We calculated the densities of states near the Fermi level of 20 crystals of two elements. The calculations used PBEsol+SOC and were run in FLEUR. Relaxation of the structures was done earlier, with r2SCAN. The mean atomic mass is not a result of the calculations. It follows from the formula.

| crystal | structure | mean atomic mass (u) | DOS within 0.2 eV of the Fermi level (states/eV per atom) |
|---|---|---|---|
| YP | rock salt | 59.9 | 0.11 |
| HfTe | WC type | 153.0 | 0.14 |
| Ag2Au7 | P-31m | 177.2 | 0.27 |
| InAg2 | Cmcm | 110.2 | 0.28 |
| Cu3Au | I4/mmm | 96.9 | 0.29 |
| Ag2Au | Cmcm | 137.6 | 0.29 |
| Al7Ag | Fm-3m | 37.1 | 0.30 |
| Al7Cu | Fm-3m | 31.6 | 0.31 |
| CuAu | CsCl type | 130.3 | 0.31 |
| IrSi2 | fluorite | 82.8 | 0.32 |
| Al3Pt | P4/mmm | 69.0 | 0.33 |
| TiTe | WC type | 87.7 | 0.34 |
| AlAg | R-3m | 67.4 | 0.35 |
| YS | rock salt | 60.5 | 0.45 |
| PdTe | NiAs type | 117.0 | 0.50 |
| YSe | rock salt | 83.9 | 0.51 |
| YTe | rock salt | 108.3 | 0.59 |
| TiGa3 | P4/mmm | 64.3 | 0.66 |
| RuSn2 | I4/mcm | 112.8 | 0.68 |
| La2Sb | I4/mmm | 133.2 | 1.41 |

La2Sb has the highest density of states near the Fermi level in the table, 1.41 states/eV per atom. YP has the lowest, 0.11 states/eV per atom. Here the mean atomic mass and the density of states near the Fermi level seem unrelated. Neither tracks the other in a clear way. Only one element differs along YS 0.45 states/eV per atom, YSe 0.51 states/eV per atom, YTe 0.59 states/eV per atom, each time one row further down the group. Each step raises the density of states near the Fermi level.